For 9 crystals of space group P4mm that contain tellurium, the density and lattice parameter a were calculated at the PBEsol level using GPAW 26.7.0. The results are collected in the following table.

```
crystal   density (g/cm³)  a (Å)
GaAgTeSe            7.450  3.367
NaGaTeSe            5.320  3.400
TiPbTeO2            7.211  3.870
BaPd2TeC            7.936  3.912
Cu3Te2              7.857  3.996
InAuTeSe            9.048  4.080
Ca2TeSe             4.194  4.319
Pb2TeSe             8.290  4.434
MoTeO6              4.901  5.311
```

No clear trend connects the lattice parameter a with the density for these crystals. With lattice parameter a values of 3.367 Å and 3.400 Å, GaAgTeSe and NaGaTeSe are almost equal in this respect. Their densities, 7.450 g/cm³ and 5.320 g/cm³, differ clearly.